Computed elastic constant C44 and elastic constant C11 for crystals of four elements

The table below gives the elastic constant C44 and elastic constant C11 of 11 crystals of four elements, all calculated with PET-MAD-S 1.6+D3(BJ) in UPET 0.3.1.

| crystal | structure | C44 (GPa) | C11 (GPa) |
|---|---|---|---|
| Rb4SrSe2F2 | P4/mmm | 9 | 25.1 |
| Zn2Hg2SeS3 | R3m | 17 | 89.0 |
| Rb2CaZnF6 | P4/mmm | 26 | 123.5 |
| Ga3In3WO12 | R3 | 68 | 218.2 |
| ScGaInN3 | P3m1 | 102 | 403.1 |
| AlAsSe2S2 | P-4 | 9 | 64.0 |
| InSbTeSe2 | R3m | 13 | 76.2 |
| Mg2Zn3SeS4 | R3m | 22 | 104.6 |
| AlGaSbP | R3m | 32 | 117.5 |
| Rb4TiPtH12 | P-3m1 | 15 | 40.8 |
| Mg2Cd4TeS5 | P3m1 | 14 | 83.6 |

- The elastic constant C11 ranges from 25.1 GPa for Rb4SrSe2F2 up to 403.1 GPa for ScGaInN3.
- Broadly, the higher the elastic constant C11, the higher the elastic constant C44, though the rule is not strict.
- Take InSbTeSe2 and Rb4TiPtH12, which do not fit: the elastic constant C11 of InSbTeSe2 is higher (76.2 GPa, against 40.8 GPa for Rb4TiPtH12), whilst its elastic constant C44 is lower (13 GPa, against 15 GPa).
- The 3 crystals that contain gallium have a mean elastic constant C11 of 246.3 GPa, compared with 75.8 GPa for the rest.

It is worth keeping in mind that some of these crystals exist only on paper, and calculations of this sort don't reveal which can be made.